The densities of states near the Fermi level given below for 8 crystals that contain tantalum were obtained from LDA calculations performed with VASP 6.6.1. Structural relaxation had been carried out with PBE before the present calculations. The mean atomic mass is fixed by the chemical formula and is therefore not a result of the calculations.

| crystal | structure | DOS within 0.2 eV of the Fermi level (states/eV per atom) | mean atomic mass (u) |
|---|---|---|---|
| TaNbSe8 | P422 | 0.3 | 91 |
| Ta2NbGe6 | C222 | 0.4 | 99 |
| Ta3NbP4 | Pm | 0.4 | 95 |
| TaCo2 | cubic Laves | 1.5 | 100 |
| Ba2TaAlSe6 | P4/mmm | 0.2 | 96 |
| TaN | WC type | 0.0 | 97 |
| TiTa2CN2 | Pm | 0.4 | 75 |
| HfTi2TaN4 | P2/m | 0.4 | 64 |

The data do not reveal any clear connection between the mean atomic mass and the density of states near the Fermi level.